**Data brief on crystals that contain vanadium: Debye temperature, Poisson's ratio and elastic constant C12**

For 13 crystals that contain vanadium, I give the Debye temperature, Poisson's ratio and elastic constant C12 below. These are calculated values, obtained with MACE-MPA-0 as implemented in MACE 0.3.16.

| crystal | structure | elastic Debye temperature (K) | Poisson's ratio | C12 (GPa) |
|---|---|---|---|---|
| TiV | I4_1/amd | 237.3 | 0.42 | 90 |
| VRuSi | half-Heusler | 401.4 | 0.36 | 149 |
| TaVC | P3m1 | 444.0 | 0.32 | 141 |
| GdV2BiO8 | I-4m2 | 340.8 | 0.36 | 39 |
| V8Au | I4/mmm | 346.3 | 0.37 | 129 |
| VCoSi | half-Heusler | 505.5 | 0.33 | 146 |
| ZrV4N5 | R-3m | 602.7 | 0.33 | 170 |
| TaVSiC | R3m | 333.0 | 0.38 | 124 |
| V6FeGe | Pm-3 | 481.5 | 0.28 | 95 |
| VRuN2 | P-6m2 | 589.3 | 0.35 | 271 |
| TiV2Si2C5 | R3m | 659.0 | 0.33 | 143 |
| VAlNi2O6 | R3 | 634.9 | 0.31 | 155 |
| VCrMo2N4 | P-3m1 | 748.7 | 0.30 | 257 |

As a rule, the Debye temperature is higher where the elastic constant C12 is higher, with some exceptions. I note an exception in VRuN2 and TiV2Si2C5. The elastic constant C12 is 271 GPa for VRuN2 and 143 GPa for TiV2Si2C5, and the Debye temperature is 589.3 K and 659.0 K, so the Debye temperature of VRuN2 is lower. For the 3 entries that contain nitrogen, the mean elastic constant C12 comes to 233 GPa. For the others it is 121 GPa. With elastic constants C12 of 141 GPa and 143 GPa, TaVC and TiV2Si2C5 are almost alike. Their Debye temperatures, 444.0 K and 659.0 K, are not.